Computed volume per atom, formation energy and density for crystals that contain cobalt

The volume per atom, formation energy and density in this table rest on calculations with PBE in the unnamed plane-wave code and cover 11 crystals that contain cobalt. The formula of each crystal fixes its mean atomic mass, so this column is not a calculated result.

```
crystal              volume per atom (Å³)  formation energy (eV/atom)  density (g/cm³)  mean atomic mass (u)
Fe5Co2Ni3 (P4/mmm)                 11.344                      -0.017              8.4                 57.32
Al2Ga3Co5 (R-3m)                   11.804                      -0.392              7.8                 55.78
Co2Ir2C (P4/mmm)                   11.902                       0.373             14.4                102.86
CoSi2 (I4/mmm)                     12.034                      -0.109              5.3                 38.37
Co10AgPd3 (Pm)                     12.537                       0.136              9.6                 72.60
ZrCo6Si3Ge3 (P-6m2)                12.721                      -0.410              7.5                 57.46
Co2Ni2Si7Ge (Fmm2)                 13.338                      -0.395              5.2                 42.04
ZrVCo2Si2 (Pmn2_1)                 13.457                      -0.692              6.5                 52.70
Co3PtSiGe3 (Pm)                    13.795                      -0.335              9.3                 77.23
Al4Co3 (C2/m)                      14.244                      -0.225              4.7                 40.68
Co3NiSb3As5 (Pm)                   17.787                      -0.206              7.6                 81.28
```

Crystals with a higher mean atomic mass tend to have a higher density as well, though not in every case. ZrCo6Si3Ge3 runs against this trend. Its mean atomic mass is higher than that of Al2Ga3Co5 (57.46 u against 55.78 u), yet its density is lower (7.5 g/cm³ against 7.8 g/cm³). The lower density of ZrCo6Si3Ge3 compared with Al2Ga3Co5 comes from the volume per atom, 12.721 Å³ against 11.804 Å³. This outweighs the heavier atoms of ZrCo6Si3Ge3. The tendency fails for Co3NiSb3As5 and Fe5Co2Ni3 too. Here Co3NiSb3As5 has the higher mean atomic mass, 81.28 u against 57.32 u, but its density (7.6 g/cm³) is lower than that of Fe5Co2Ni3 (8.4 g/cm³). Although the atoms of Co3NiSb3As5 are heavier, Co3NiSb3As5 is the less dense of the two, because its atoms take up more room: 17.787 Å³ per atom against 11.344 Å³ for Fe5Co2Ni3.